### Calculated density of states near the Fermi level and defect formation energy for silicon vacancies

The density of states near the Fermi level and defect formation energy in the following table were computed in GPAW 26.7.0 with r2SCAN, for 13 silicon vacancies.

```
crystal     crystal structure                                                defect  DOS within 0.4 eV of the Fermi level (states/eV per atom)  defect formation energy (eV)
Si4GeSn3                P-43m                          Si vacancy, cell of 31 atoms                                                       0.19                         2.073
W3MoSi7Ge                  Pm            Si vacancy (site 6 of 7), cell of 23 atoms                                                       0.36                         2.880
HfTiTa2Si8                 Pm            Si vacancy (site 5 of 8), cell of 23 atoms                                                       0.28                        -0.493
HfTaSi2                P4/mmm  Si vacancy (next to 4 Hf and 2 Ta), cell of 31 atoms                                                       0.44                         1.726
YAlSi                    Cmcm                          Si vacancy, cell of 35 atoms                                                       0.30                         1.562
Co3NiSi8                Pm-3m                          Si vacancy, cell of 23 atoms                                                       0.34                         2.493
ZrWSi                   P-62m   Si vacancy (next to 3 W and 6 Zr), cell of 26 atoms                                                       0.71                         3.710
Si4GePb                  P3m1            Si vacancy (site 2 of 4), cell of 23 atoms                                                       0.21                         0.251
Mo3Si                   Pm-3n                          Si vacancy, cell of 31 atoms                                                       0.46                         3.594
Si5C                    P-6m2            Si vacancy (site 1 of 5), cell of 35 atoms                                                       0.21                         1.719
Si4Ge2SnC3               P3m1            Si vacancy (site 3 of 4), cell of 29 atoms                                                       0.24                         2.256
TaSiC2                   P3m1                          Si vacancy, cell of 35 atoms                                                       0.31                         2.964
ZrSi2                    Cmcm  Si vacancy (next to 2 Si and 6 Zr), cell of 29 atoms                                                       0.24                         1.035
```

- The lowest density of states near the Fermi level belongs to the Si vacancy in Si4GeSn3, at 0.19 states/eV per atom. The highest belongs to the Si vacancy in ZrWSi, at 0.71 states/eV per atom.
- On the whole, the density of states near the Fermi level tends to be higher where the defect formation energy is higher.
- Compare the Si vacancy in Si4GeSn3 and the Si vacancy in HfTiTa2Si8: the defect formation energy is higher for the Si vacancy in Si4GeSn3 (2.073 eV, against -0.493 eV), but the density of states near the Fermi level is lower (0.19 states/eV per atom, against 0.28 states/eV per atom).
- A further case is the Si vacancy in TaSiC2 compared with the Si vacancy in HfTaSi2. Their defect formation energy values are 2.964 eV and 1.726 eV, so the higher defect formation energy belongs to the Si vacancy in TaSiC2, while their density of states near the Fermi level values are 0.31 states/eV per atom and 0.44 states/eV per atom, which means the density of states near the Fermi level of the Si vacancy in TaSiC2 is lower.
- The defect formation energy is almost the same for the Si vacancy in HfTaSi2 and the Si vacancy in Si5C, 1.726 eV and 1.719 eV, while the density of states near the Fermi level differs clearly, 0.44 states/eV per atom against 0.21 states/eV per atom.

The defect energies assume neutral defects, with atoms exchanged with the pure elements.